# The maximum atomic spin moment and gap between filled and empty levels of point defects in crystals that contain oxygen

Here are 10 point defects in crystals that contain oxygen with their maximum atomic spin moment and gap between filled and empty levels. Every value comes from a PBE+D3(BJ) calculation run in VASP 6.6.1. The crystal structures were relaxed beforehand with r2SCAN, a different method from the one used for these values.

```json
[
  {"crystal": "MgSnO3", "crystal structure": "R-3", "defect": "Cu-doped, cell of 40 atoms", "max. spin moment of an atom (μB)": 0.63, "gap between filled and empty levels (eV)": 0.000},
  {"crystal": "Al3InO6", "crystal structure": "R3", "defect": "Al vacancy (site 2 of 3), cell of 39 atoms", "max. spin moment of an atom (μB)": 0.42, "gap between filled and empty levels (eV)": 0.000},
  {"crystal": "AlGaO3", "crystal structure": "R32", "defect": "Al vacancy, cell of 39 atoms", "max. spin moment of an atom (μB)": 0.43, "gap between filled and empty levels (eV)": 0.019},
  {"crystal": "Ge2SnO6", "crystal structure": "C2/c", "defect": "Bi-doped, cell of 36 atoms", "max. spin moment of an atom (μB)": 0.17, "gap between filled and empty levels (eV)": 0.029},
  {"crystal": "Ga2O3", "crystal structure": "C2/m", "defect": "Ga vacancy (6-fold site), cell of 29 atoms", "max. spin moment of an atom (μB)": 0.55, "gap between filled and empty levels (eV)": 0.052},
  {"crystal": "Mg2ZnO3", "crystal structure": "P2/m", "defect": "Au-doped, cell of 48 atoms", "max. spin moment of an atom (μB)": 0.45, "gap between filled and empty levels (eV)": 0.215},
  {"crystal": "GeSnO4", "crystal structure": "Pc", "defect": "Al-doped, cell of 24 atoms", "max. spin moment of an atom (μB)": 0.36, "gap between filled and empty levels (eV)": 0.279},
  {"crystal": "CsIO3", "crystal structure": "R3m", "defect": "P-doped, cell of 45 atoms", "max. spin moment of an atom (μB)": 0.36, "gap between filled and empty levels (eV)": 0.494},
  {"crystal": "NaNO2", "crystal structure": "Imm2", "defect": "O vacancy, cell of 31 atoms", "max. spin moment of an atom (μB)": 0.85, "gap between filled and empty levels (eV)": 0.508},
  {"crystal": "SnO2", "crystal structure": "I4_1/amd", "defect": "P-doped, cell of 30 atoms", "max. spin moment of an atom (μB)": 0.39, "gap between filled and empty levels (eV)": 0.636}
]
```

Knowing the gap between filled and empty levels of a crystal here tells you little about its maximum atomic spin moment.